Point defects in crystals that contain oxygen and their maximum atomic spin moment and gap between filled and empty levels

For 6 point defects in crystals that contain oxygen, the maximum atomic spin moment and gap between filled and empty levels were calculated with PBEsol+U. The program used was VASP 6.6.1. The table below shows the results. The structures used here are not relaxed with the same method. They were relaxed earlier with r2SCAN.

| crystal | crystal structure | defect | max. spin moment of an atom (μB) | gap between filled and empty levels (eV) |
|---|---|---|---|---|
| MgMnO2 | C2/m | Fe-doped, cell of 32 atoms | 4.59 | 2.3 |
| GeO2 | Pbcn | V-doped, cell of 24 atoms | 1.00 | 1.6 |
| Li4Nb3Mn3Te2O16 | Cm | Li vacancy (site 2 of 4), cell of 27 atoms | 4.60 | 1.0 |
| BiVO4 | I4_1/a | Hf-doped, cell of 24 atoms | 0.95 | 0.8 |
| LiNbO3 | R3c | Pd-doped, cell of 40 atoms | 0.25 | 0.0 |
| WO3 | P2_1/c | Ti-doped, cell of 32 atoms | 0.00 | 0.0 |

The gap between filled and empty levels and the maximum atomic spin moment tend to rise together: a larger gap between filled and empty levels usually goes with a larger maximum atomic spin moment. The tendency does not hold for Fe-doped MgMnO2 and the Li vacancy in Li4Nb3Mn3Te2O16. For Fe-doped MgMnO2, the gap between filled and empty levels is 2.3 eV and the maximum atomic spin moment is 4.59 μB. For the Li vacancy in Li4Nb3Mn3Te2O16, they are 1.0 eV and 4.60 μB. So Fe-doped MgMnO2 has the larger gap between filled and empty levels but the smaller maximum atomic spin moment.